# Net spin moment per atom outside the frozen 4f shells and volume per atom in crystals that contain zinc

None of the numbers in this table were measured. They are the net spin moment per atom outside the frozen 4f shells and volume per atom of 6 crystals that contain zinc, computed with PBE in VASP. Only the mean atomic mass does not come from the calculations, since it is determined by the formula. As a rule, PBE overestimates volumes slightly, which makes the calculated densities slightly too low.

| crystal | net moment per atom, without frozen 4f (μB) | mean atomic mass (u) | volume per atom (Å³) |
|---|---|---|---|
| Ho3Zn2Fe6 (Im-3m) | 1.05 | 87 | 16.3 |
| HoZn4Co (Pmma) | 0.00 | 81 | 16.5 |
| Tb2Mn3Zn9 (Cmcm) | 0.74 | 77 | 17.0 |
| Sm2Zn9Co3 (Cmcm) | 0.12 | 76 | 16.1 |
| Ho2Zn9Co6Ge2 (R-3m) | 0.40 | 75 | 14.8 |
| Sm2Zn2Co15 (R-3m) | 1.09 | 69 | 13.1 |

No crystal here exceeds Tb2Mn3Zn9 in volume per atom, which reaches 17.0 Å³, and none falls below Sm2Zn2Co15, at 13.1 Å³. As a rule of thumb, the volume per atom follows the mean atomic mass here. A crystal whose mean atomic mass is higher mostly has a volume per atom that is larger. Compare Ho3Zn2Fe6 and Tb2Mn3Zn9: the mean atomic mass is higher for Ho3Zn2Fe6 (87 u, against 77 u), while the volume per atom is smaller (16.3 Å³, against 17.0 Å³).